**Table of density and volume per atom for crystals of the Cu3Au type that contain gold**

Below are 11 crystals of the Cu3Au type that contain gold with their density and volume per atom. The values come from MACE-MPA-0 calculations run in MACE 0.3.16. No calculation lies behind the mean atomic mass. It follows directly from the formula.

```
crystal  mean atomic mass (u)  density (g/cm³)  volume per atom (Å³)
CdAu3                  175.83            15.67                  18.6
AgAu3                  174.69            16.10                  18.0
Ag3Au                  130.15            12.03                  18.0
Au3Pt                  196.50            18.74                  17.4
LiAu3                  149.46            14.65                  16.9
CuAu3                  163.61            16.25                  16.7
CoAu3                  162.46            16.30                  16.6
NiAu3                  162.40            16.50                  16.3
Al3Au                   69.48             7.10                  16.2
AuPd3                  129.06            13.34                  16.1
Ni3Au                   93.26            12.22                  12.7
```

- CdAu3 has the largest volume per atom in the table, 18.6 Å³. The smallest volume per atom belongs to Ni3Au, at 12.7 Å³.
- As a rule here, the mean atomic mass is higher in crystals whose volume per atom is larger.
- Ag3Au and CuAu3 go against this. Although Ag3Au has the larger volume per atom of the two (18.0 Å³ and 16.7 Å³), its mean atomic mass of 130.15 u is lower than the 163.61 u of CuAu3.
- Likewise, LiAu3 has a larger volume per atom than CoAu3 (16.9 Å³ against 16.6 Å³), while its mean atomic mass is lower (149.46 u against 162.46 u).
- The volume per atom of Al3Au is 16.2 Å³, close to the 16.1 Å³ of AuPd3. The mean atomic mass, however, is 69.48 u for Al3Au and 129.06 u for AuPd3.